This table holds the lattice parameter a, maximum zone-centre phonon frequency without LO shift and density for 11 crystals of space group P6_3mc that contain carbon. None of it is measured: the numbers were computed with PET-OMAD-S, using UPET 0.3.1. We list the mean atomic mass for reference only, since it comes from the formula and not from the calculations.

```
crystal	a (Å)	max. phonon at Γ, no LO shift (cm⁻¹)	mean atomic mass (u)	density (g/cm³)
NbInC2	3.5776	804.7	57.94	6.377
WC	3.1648	683.7	97.93	12.940
TaInC2	3.5647	817.3	79.95	8.809
NbC	3.6627	671.5	52.46	6.786
TaC	3.3954	681.9	96.48	11.641
TaSiC2	3.2171	744.3	58.26	7.917
SnC	3.5583	642.2	65.36	6.809
TiSiC2	3.2028	784.8	24.99	3.567
GeC	3.2233	762.4	42.32	5.910
ScTaInC	3.2012	604.7	88.18	9.017
VSiC2	3.1115	757.6	25.76	3.940
```

No crystal in the table has a lattice parameter a above that of NbC (3.6627 Å) or below that of VSiC2 (3.1115 Å). As far as this table goes, the lattice parameter a and the maximum zone-centre phonon frequency without LO shift are not related in any obvious way. For the 3 entries that contain silicon, the mean lattice parameter a comes to 3.1771 Å. For all other entries it is 3.4185 Å.